# Computed work function and net spin moment per atom in films with (111) faces

We calculated the work function and net spin moment per atom of 9 films with (111) faces with LDA in VASP and give the results in the table. All structures used here come from an earlier relaxation with PBEsol.

```
crystal	crystal structure	film	work function (eV)	net moment per atom (μB)
MnBe3(111)	Cu3Au type	7.4 Å	5.4	0.0
CeB6(111)	Pm-3m	7.1 Å	4.4	0.1
Ti2Co3Pt3(111)	–	8 Å, Pt at the surface	5.6	0.3
Zn2Co3Pt15(111)	–	11 Å, Zn at the surface	5.7	0.4
Ti4V2Ni3(111)	–	10 Å, V at the surface	4.0	0.5
TiCo3(111)	–	8 Å, Co at the surface	5.1	0.6
CoPt3(111)	–	11 Å, Co at the surface	5.8	0.7
Co(111)	fcc	4.0 Å	5.4	1.6
Fe(111)	bcc	5.6 Å	4.4	2.2
```

Sorted by work function, the crystals show no clear pattern in their net spin moments per atom. No crystal here has a work function above that of CoPt3(111), which is 5.8 eV, and none has one below that of Ti4V2Ni3(111), which is 4.0 eV.